Below are the density, band gap and lattice parameter a of 6 crystals of space group I-4m2 that contain nitrogen. They come from AM05 calculations in VASP. Measured band gaps are usually larger than those calculated with AM05.

```
crystal  density (g/cm³)  band gap (eV)   a (Å)
AlB2PN2            3.206            0.8  2.9677
GaB2PN2            4.369            0.8  2.9733
InB2PN2            5.079            0.0  3.0396
AlGa4N5            5.589            2.2  3.1638
Ga3AsN2            5.944            0.0  3.4638
B3PN2              3.337            1.1  2.7700
```

The lattice parameter a ranges from 2.7700 Å for B3PN2 to 3.4638 Å for Ga3AsN2. Crystals with a higher density tend to have a larger lattice parameter a.

Compare B3PN2 with AlB2PN2. The density of B3PN2 is higher, at 3.337 g/cm³ against 3.206 g/cm³. But its lattice parameter a is smaller, at 2.7700 Å against 2.9677 Å. On average, the lattice parameter a is 3.2003 Å for the 3 crystals that contain gallium. For the rest, it is 2.9258 Å. Consider AlB2PN2 2.9677 Å, GaB2PN2 2.9733 Å, InB2PN2 3.0396 Å. Here one element is replaced by the next one down its group. Each step raises the lattice parameter a.